The table lists 13 crystals of three elements with their formation energy and electronic permittivity. I calculated all values with PBEsol in VASP.

| crystal | structure | formation energy (eV/atom) | electronic relative permittivity |
|---|---|---|---|
| HfPdSi | half-Heusler | −0.788 | 17.510 |
| LuAlP2 | P3m1 | −0.681 | 8.365 |
| ZrTiO4 | Pnc2 | −3.323 | 6.059 |
| Al3InN4 | P3m1 | −1.060 | 5.382 |
| Li7VO6 | R3 | −2.095 | 4.629 |
| LiAlS2 | P3m1 | −1.139 | 4.550 |
| CaZrO3 | P4mm | −3.297 | 4.329 |
| Sn3PbF8 | Pm-3m | −2.240 | 3.757 |
| RbCdBr3 | P6_3mc | −1.346 | 3.477 |
| Be4TeO7 | F-43m | −2.268 | 3.389 |
| Cs3RbH4 | Pm-3m | −0.189 | 3.212 |
| K2PdH4 | I4/mmm | −0.314 | 2.935 |
| NaBrO3 | P2_13 | −0.711 | 2.906 |

- Of all entries, Cs3RbH4 shows the highest formation energy, −0.189 eV/atom. At the other end is ZrTiO4, with −3.323 eV/atom.
- There is no evident trend connecting the electronic permittivity with the formation energy in these data.
- The 5 crystals that contain oxygen have a mean formation energy of −2.339 eV/atom. The others average −0.970 eV/atom.